Crystals that contain tellurium: minimum direct gap, volume per atom and density

The rows hold 15 crystals that contain tellurium. Their minimum direct gap, volume per atom and density are calculated values, obtained with PBE+D3(BJ) in GPAW.

\begin{tabular}{lrrrr}
\hline
crystal & structure & minimum direct gap (eV) & volume per atom (Å³) & density (g/cm³) \\
\hline
W2TeS3 & P-3m1 & 1.431 & 18.93 & 8.65 \\
WMoTeSe3 & Pmc2\_1 & 1.002 & 20.89 & 8.54 \\
Mo5Te3Se7 & Cm & 1.188 & 21.03 & 7.45 \\
WTeSe & P-3m1 & 1.369 & 21.86 & 9.88 \\
Sn4TeSe4S3 & P3m1 & 0.685 & 25.07 & 5.60 \\
Zn2TeSe & R3m & 0.605 & 25.29 & 5.54 \\
ScSbTeSe2 & P2/m & 0.944 & 26.68 & 5.63 \\
AlCuTe2 & I-42d & 1.248 & 26.88 & 5.34 \\
ZnPTe3 & C2/m & 0.381 & 27.42 & 5.80 \\
Ga3InTe2Se2 & P3m1 & 0.375 & 28.46 & 5.38 \\
GaInTeSe & R3m & 0.389 & 29.47 & 5.51 \\
Al3Ga5Te8 & P3m1 & 0.888 & 30.00 & 5.02 \\
Bi4Te5Se & Pm & 0.299 & 32.58 & 7.92 \\
HgPbTeSe & P6\_3mc & 0.661 & 35.01 & 7.28 \\
ZnPbTe2 & P-6m2 & 0.613 & 36.09 & 6.07 \\
\hline
\end{tabular}

Where the volume per atom is larger, the minimum direct gap is mostly smaller. One exception is Al3Ga5Te8. Its volume per atom is larger than that of Zn2TeSe, 30.00 Å³ against 25.29 Å³. Yet its minimum direct gap is larger, 0.888 eV against 0.605 eV.

Here too the tendency fails. The volume per atom of HgPbTeSe (35.01 Å³) is larger than that of ZnPTe3 (27.42 Å³), but the minimum direct gap of HgPbTeSe (0.661 eV) is larger than that of ZnPTe3 (0.381 eV). GaInTeSe and Al3Ga5Te8 have nearly the same volume per atom, 29.47 Å³ and 30.00 Å³. Their minimum direct gap differs clearly, 0.389 eV against 0.888 eV.